# Comparing point defects in crystals that contain magnesium by change in volume per atom and distance to the site's neighbours

Below you will find 9 point defects in crystals that contain magnesium. Their change in volume per atom and distance to the site's neighbours were calculated with MACE-MPA-0+D3(BJ), and MACE 0.3.16 was the program used.

```
crystal    crystal structure                      defect  change in volume (%)  mean distance to neighbours (Å)
MgCdTe2                  R3m   V-doped, cell of 28 atoms                  −1.1                           2.6921
MgAl2SiO6              P-3m1  Ga-doped, cell of 40 atoms                  −0.8                           1.9957
MgZnSe2                 R-3m  Cu-doped, cell of 28 atoms                  −0.6                           2.6289
MgSiN2                Pna2_1                     6.25% O                   0.7                           1.8447
CaMgO2                  R-3m  In-doped, cell of 28 atoms                   0.7                           2.4158
SrMg2N2                P-3m1   C-doped, cell of 30 atoms                   1.3                           2.2600
MgO                rock salt  As-doped, cell of 54 atoms                   1.7                           2.2033
MgZn2CdO4                 Pm  In-doped, cell of 32 atoms                   2.5                           2.1060
LiMgP                  P-62m                    11.1% Te                   4.1                           2.8329
```

A quick scan shows that the distance to the site's neighbours ranges from 1.8447 Å for MgSiN2 with 6.25% O up to 2.8329 Å for LiMgP with 11.1% Te. Within this table, knowing the distance to the site's neighbours of a crystal does not help to predict its change in volume per atom in any clear way.